Crystals of space group I4mm: density of states near the Fermi level, volume per atom, formation energy and density

The table lists the density of states near the Fermi level, volume per atom, formation energy and density of 7 crystals of space group I4mm, all calculated with PBEsol in CP2K.

```
crystal	DOS within 0.2 eV of the Fermi level (states/eV per atom)	volume per atom (Å³)	formation energy (eV/atom)	density (g/cm³)
VW2Si3Ge3	0.30	14.106	-0.2150	9.4
VSiGe	0.43	13.674	-0.3197	6.1
BaTiCuO4	0.09	12.665	-2.0187	5.9
TiAlCu	0.75	14.221	-0.3049	5.4
VWO5	0.31	16.403	-2.1756	4.6
HfWSe5	0.58	39.759	-0.1074	4.5
TiWSe5	0.62	37.128	-0.0832	4.0
```

The volume per atom ranges from 12.665 Å³ for BaTiCuO4 to 39.759 Å³ for HfWSe5. Crystals with a larger volume per atom mostly have a lower density. The tendency does not hold for VW2Si3Ge3 and BaTiCuO4. Of the two, VW2Si3Ge3 has the larger volume per atom (14.106 Å³ against 12.665 Å³), while its density is higher: 9.4 g/cm³ against 5.9 g/cm³. The higher density of VW2Si3Ge3 comes from its mean atomic mass of 80.09 u, compared with 44.68 u for BaTiCuO4. This outweighs its larger volume per atom. Of the entries, 4 contain tungsten, and their mean volume per atom is 26.849 Å³, compared with 13.520 Å³ for the remaining crystals.